Calculated gap between filled and empty levels and change in volume per atom for nickel-doped crystals that contain oxygen

The table gives gap between filled and empty levels and change in volume per atom for 17 nickel-doped crystals that contain oxygen, calculated with PBEsol in VASP.

\begin{tabular}{lrrrr}
\hline
crystal & crystal structure & defect & gap between filled and empty levels (eV) & change in volume (\%) \\
\hline
ScBO3 & R-3c & Ni-doped, cell of 40 atoms & 0.000 & 2.184 \\
La2AlFeO6 & R-3 & Ni-doped, cell of 40 atoms & 0.000 & 1.080 \\
Li2NbCo3O8 & P6\_3mc & Ni-doped, cell of 28 atoms & 0.000 & 0.770 \\
InCuO2 & R-3m & Ni-doped, cell of 28 atoms & 0.000 & 0.020 \\
NaRhO2 & R-3m & Ni-doped, +0.75\% biaxial strain in the (0001) plane, cell of 28 atoms & 0.000 & -0.107 \\
LiHf2BiO6 & R3 & Ni-doped, cell of 40 atoms & 0.000 & -0.203 \\
MgZn2CdO4 & Amm2 & Ni-doped, cell of 32 atoms & 0.000 & -0.381 \\
CuRhO2 & R-3m & Ni-doped, cell of 28 atoms & 0.000 & -0.394 \\
Sr2TiMnO6 & Fm-3m & Ni-doped, cell of 40 atoms & 0.000 & -0.416 \\
NaLiTaNbO6 & R3 & Ni-doped, cell of 40 atoms & 0.000 & -1.074 \\
BaSrTiSnO6 & I-4 & Ni-doped, cell of 40 atoms & 0.817 & -1.148 \\
ZnCoO3 & R-3 & Ni-doped, cell of 40 atoms & 0.000 & -1.314 \\
BaSrTi2O6 & Amm2 & Ni-doped, cell of 40 atoms & 0.294 & -1.675 \\
BaSnO3 & cubic perovskite & Ni-doped, cell of 35 atoms & 0.654 & -2.579 \\
Ag2O & Cmme & Ni-doped, +1.6\% biaxial strain in the (110) plane, cell of 24 atoms & 0.000 & -2.661 \\
Ba2TiSnO6 & P4mm & Ni-doped, cell of 40 atoms & 0.425 & -2.695 \\
Ba2ZrHfO6 & P4/mmm & Ni-doped, cell of 40 atoms & 0.397 & -2.858 \\
\hline
\end{tabular}

The change in volume per atom is largest for Ni-doped ScBO3 and smallest for Ni-doped Ba2ZrHfO6. Broadly, change in volume per atom falls as gap between filled and empty levels rises. The tendency fails for Ni-doped BaSrTiSnO6 and Ni-doped Ag2O: gap between filled and empty levels 0.817 eV against 0.000 eV, change in volume per atom -1.148 % against -2.661 %. The crystal with the larger gap between filled and empty levels, Ni-doped BaSrTiSnO6, has the larger change in volume per atom.